Comparison of minimum direct gaps across crystals of space group P-3m1

This table collects the minimum direct gaps of 8 crystals of space group P-3m1. The values come from LDA calculations carried out in Elk. Relaxation of the structures was done separately, with rev-vdW-DF2, before the present calculations. The mean atomic mass follows directly from each formula and is not a calculated quantity.

```
crystal      minimum direct gap (eV)  mean atomic mass (u)
MgIn2H8                        3.167                 23.82
HfSeS                          1.390                 96.51
PtSnS4                         1.237                 73.67
ZrPtS4                         0.954                 69.09
Y2Ge2Te5                       0.880                106.79
Ge2Sb2S5                       0.317                 61.01
Ge2Sb2Te5                      0.285                114.09
GeBi2Sb2Te7                    0.208                135.61
```

A higher mean atomic mass generally goes with a smaller minimum direct gap. An exception is HfSeS. With a higher mean atomic mass than Ge2Sb2S5 (96.51 u and 61.01 u), it has the larger minimum direct gap (1.390 eV and 0.317 eV). Averaged over the 4 crystals that contain germanium, the minimum direct gap is 0.422 eV. The remaining crystals average 1.687 eV.